Below are the net spin moments per atom of 15 crystals of three elements. They were calculated with r2SCAN. The program was VASP 6.6.1. The crystal structures had been relaxed beforehand with a different method, PBEsol. The mean atomic mass is not a result of the calculations. It follows from the formula of each crystal.

```
crystal                mean atomic mass (u)  net moment per atom (μB)
CrIn2O4 (spinel)                       49.4                      0.00
MgMnO3 (R-3)                           25.4                      0.00
Sr2RhO4 (I4/mmm)                       48.9                      0.16
TiNbO4 (P4/mmm)                        34.1                      0.17
LiVH4 (I4_1md)                         10.3                      0.33
InRuF4 (P-43m)                         48.6                      0.58
MnInO3 (P6_3/mmc)                      43.6                      0.80
NbMnC (I-4m2)                          53.3                      0.87
TiTa3Co8 (P-4m2)                       88.5                      0.91
MnFePb4 (I422)                        156.6                      1.04
FeRu2Sn (Heusler)                      94.2                      1.08
MnAlNi2 (P4/mmm)                       49.8                      1.13
Mn3Fe3Ge2 (Pmmm)                       59.7                      1.71
LiTbIn (half-Heusler)                  93.6                      2.13
Gd2SO2 (I4/mmm)                        75.7                      2.80
```

Crystals with a higher mean atomic mass mostly have a larger net spin moment per atom as well. Compare MnFePb4 with Gd2SO2. The mean atomic mass is higher for MnFePb4 (156.6 u against 75.7 u). The net spin moment per atom is smaller for MnFePb4 (1.04 μB against 2.80 μB). This runs against the tendency.